Below you will find 12 crystals of four elements, together with their formation energy and volume per atom. These numbers were calculated using Quantum ESPRESSO and LDA.

```
crystal               formation energy (eV/atom)  volume per atom (Å³)
Pt2TeSeS2 (P3m1)                          0.0046                  19.5
Si2Ge2SnC (P3m1)                          0.2727                  18.9
La2Pd4AsP3 (Amm2)                        -1.0439                  17.3
LiCdAu2Pt4 (Pmmm)                        -0.1629                  15.2
Cu3Ag2PdSn2 (Pm)                         -0.0853                  15.1
SrCaZr2O6 (P4/mmm)                       -3.5507                  13.6
Ba4CaSn5O15 (P4/mmm)                     -2.5194                  13.5
TaSnPb2O6 (P4/mmm)                       -2.0031                  13.2
TaNbIn2O8 (I-4m2)                        -2.3434                  11.9
La2MgGeO6 (R-3)                          -3.2414                  11.3
Ta2WCN2 (Amm2)                           -1.0007                  11.0
Zr2HfTiO8 (I-4)                          -3.7627                  10.6
```

Of the crystals in the table, Pt2TeSeS2 has the largest volume per atom, at 19.5 Å³, and Zr2HfTiO8 has the smallest, at 10.6 Å³. Broadly speaking, where the volume per atom is larger, the formation energy is higher as well. Compare SrCaZr2O6 with Ta2WCN2. Although SrCaZr2O6 has the larger volume per atom of the two (13.6 Å³ and 11.0 Å³), its formation energy of -3.5507 eV/atom is lower than the -1.0007 eV/atom of Ta2WCN2. The 6 crystals that contain oxygen have a mean volume per atom of 12.3 Å³, while the rest have a mean of 16.2 Å³.